Calculations with PBE in VASP 6.6.1 give the outward shift of the neighbours and maximum shift of a host atom of the 10 indium vacancies listed below.

| crystal | crystal structure | defect | mean outward shift of neighbours (Å) | max. shift of a host atom (Å) |
|---|---|---|---|---|
| Nb6InSn | Pm-3 | In vacancy, cell of 31 atoms | -0.06 | 0.07 |
| GaIn4As2P3 | Cm | In vacancy (next to 3 As and 1 P), cell of 29 atoms | -0.33 | 0.37 |
| In4Sb2AsP | Pm | In vacancy (next to 1 P and 3 Sb), cell of 31 atoms | -0.43 | 0.73 |
| AlIn2As3 | Imm2 | In vacancy, cell of 29 atoms | -0.25 | 0.36 |
| AlGaIn2Sb4 | Pmm2 | In vacancy, cell of 31 atoms | -0.37 | 0.43 |
| GaIn4P5 | R3m | In vacancy (site 2 of 4), cell of 29 atoms | -0.22 | 0.23 |
| AlInP2 | R3m | In vacancy, cell of 27 atoms | -0.24 | 0.39 |
| AlIn2Sb3 | P3m1 | In vacancy (site 1 of 4), cell of 35 atoms | -0.45 | 0.46 |
| Ga2In2AsP3 | R3m | In vacancy (next to 1 As and 3 P), cell of 31 atoms | -0.28 | 0.38 |
| InAgTeSe | I2_12_12_1 | In vacancy, cell of 31 atoms | -0.18 | 0.27 |

The largest maximum shift of a host atom belongs to the In vacancy in In4Sb2AsP (0.73 Å), the smallest maximum shift of a host atom to the In vacancy in Nb6InSn (0.07 Å). As a rule, though not without exceptions, a larger outward shift of the neighbours goes with a smaller maximum shift of a host atom in this table. The tendency does not hold for the In vacancy in AlInP2 and the In vacancy in GaIn4As2P3. The outward shift of the neighbours of the In vacancy in AlInP2 is larger (-0.24 Å against -0.33 Å), but its maximum shift of a host atom is larger (0.39 Å against 0.37 Å). For the maximum shift of a host atom, the mean is 0.54 Å over the 3 crystals that contain antimony and 0.30 Å over all others.